**Calculated volume per atom, band gap and formation energy for crystals that contain tantalum**

Calculated values only: volume per atom, band gap and formation energy of 8 crystals that contain tantalum, obtained with Quantum ESPRESSO 7.5 at the PBEsol level.

```
crystal,structure,volume per atom (Å³),band gap (eV),formation energy (eV/atom)
Sr2TaGaO6,P4/mcc,12.26,3.268,-2.844
TiTaNbRu3,Pmm2,15.02,0.000,-0.410
TaVN2,P-6m2,9.57,0.000,-1.327
TaVN,P4/nmm,11.34,0.000,-1.011
TaNbCr2O8,Imm2,10.71,0.644,-2.484
Li4Ta3NbO12,R3,10.49,3.580,-2.745
TaNb2N5,Cmc2_1,12.65,0.848,-1.067
Ta2CrC3,Immm,10.33,0.000,-0.404
```

The formation energy mostly runs against the band gap here, with some exceptions. Not every pair fits. Li4Ta3NbO12 has 3.580 eV for the band gap and Sr2TaGaO6 has 3.268 eV, but the formation energy of Li4Ta3NbO12 (-2.745 eV/atom) is higher than that of Sr2TaGaO6 (-2.844 eV/atom). Averaged over the 3 crystals that contain oxygen, the band gap is 2.497 eV, against 0.170 eV for the rest. Caution: being calculated does not mean a crystal can be made. Some in this list exist only on paper.